What follows is a table of 8 crystals of two elements. For each, the maximum atomic spin moment and degree of spin polarisation near the Fermi level come from calculations with PBEsol, carried out in FLEUR.

<table>
<tr><th>crystal</th><th>structure</th><th>max. spin moment of an atom (μB)</th><th>degree of spin polarisation (%)</th></tr>
<tr><td>FeCo</td><td>Pmm2</td><td>2.639</td><td>60.9</td></tr>
<tr><td>FeNi2</td><td>P2/m</td><td>2.620</td><td>62.7</td></tr>
<tr><td>CoAg</td><td>WC type</td><td>1.800</td><td>73.4</td></tr>
<tr><td>Co3Au</td><td>Cu3Au type</td><td>1.730</td><td>74.0</td></tr>
<tr><td>CoNi</td><td>P4/mmm</td><td>1.720</td><td>72.1</td></tr>
<tr><td>Co3Ni</td><td>P-6m2</td><td>1.684</td><td>67.6</td></tr>
<tr><td>CoH3</td><td>ReO3 type</td><td>1.032</td><td>78.1</td></tr>
<tr><td>CoAs</td><td>wurtzite</td><td>0.295</td><td>24.1</td></tr>
</table>

The highest degree of spin polarisation near the Fermi level belongs to CoH3 (78.1 %), while CoAs has the lowest (24.1 %). The degree of spin polarisation near the Fermi level does not appear to follow the maximum atomic spin moment in any clear way for this set of crystals.